Calculated c-axis product of resistivity and mean free path, formation energy and basal-plane phonon-limited resistivity at 300 K of crystals of two elements

Calculations with the unnamed code at the PBEsol level yielded the c-axis product of resistivity and mean free path, formation energy and basal-plane phonon-limited resistivity at 300 K reported below for 8 crystals of two elements.

| crystal | structure | c-axis product of resistivity and mean free path (×10⁻¹⁶ Ω m²) | formation energy (eV/atom) | basal-plane phonon-limited resistivity at 300 K (μΩ cm) |
|---|---|---|---|---|
| Ta2V | I4/mmm | 6.5 | 0.03 | 20.3 |
| AgAu3 | I4/mmm | 9.0 | -0.04 | 2.9 |
| Ta2W | P-3m1 | 6.2 | -0.06 | 10.7 |
| NbW2 | CdI2 type | 8.0 | -0.07 | 3.6 |
| Ti2Mo | P-3m1 | 5.0 | -0.09 | 60.5 |
| CoSn | P6/mmm | 5.6 | -0.16 | 57.2 |
| Ni2B | I4/mcm | 5.9 | -0.35 | 9.7 |
| Ni2Si | I4/mmm | 5.4 | -0.43 | 6.4 |

The c-axis product of resistivity and mean free path is largest for AgAu3 (9.0 ×10⁻¹⁶ Ω m²) and smallest for Ti2Mo (5.0 ×10⁻¹⁶ Ω m²). The formation energy and the c-axis product of resistivity and mean free path tend to increase together, so that crystals whose formation energy is higher mostly show a larger c-axis product of resistivity and mean free path. For Ti2Mo and Ni2B the tendency does not hold. With -0.09 eV/atom, the formation energy of Ti2Mo is higher than the -0.35 eV/atom of Ni2B, yet its c-axis product of resistivity and mean free path, 5.0 ×10⁻¹⁶ Ω m², is smaller than 5.9 ×10⁻¹⁶ Ω m².